Calculations with MACE-MPA-0 in MACE provide the elastic constant C11, elastic constant C44, bulk modulus and volume per atom of the 6 crystals that contain ytterbium compiled below.

```json
[
  {"crystal": "RbYb2TlSe2S2 (R3m)", "C11 (GPa)": 40, "C44 (GPa)": 8.0, "bulk modulus (GPa)": 30.2, "volume per atom (Å³)": 27.9},
  {"crystal": "Yb3SnO (Pm-3m)", "C11 (GPa)": 131, "C44 (GPa)": 60.8, "bulk modulus (GPa)": 68.5, "volume per atom (Å³)": 22.0},
  {"crystal": "YbLaAl2O6 (P-3m1)", "C11 (GPa)": 134, "C44 (GPa)": 64.0, "bulk modulus (GPa)": 119.3, "volume per atom (Å³)": 12.9},
  {"crystal": "YbGdAl2O6 (P-3m1)", "C11 (GPa)": 176, "C44 (GPa)": 74.1, "bulk modulus (GPa)": 137.0, "volume per atom (Å³)": 12.2},
  {"crystal": "YbLuAl2O6 (P-3m1)", "C11 (GPa)": 210, "C44 (GPa)": 80.5, "bulk modulus (GPa)": 155.7, "volume per atom (Å³)": 11.6},
  {"crystal": "YbLaTi2O6 (P4/mmm)", "C11 (GPa)": 334, "C44 (GPa)": 60.2, "bulk modulus (GPa)": 183.8, "volume per atom (Å³)": 11.9}
]
```

The lowest bulk modulus in the table is that of RbYb2TlSe2S2 (30.2 GPa), and the highest bulk modulus is that of YbLaTi2O6 (183.8 GPa). The sequence of crystals by bulk modulus is reproduced exactly by their sequence by elastic constant C11.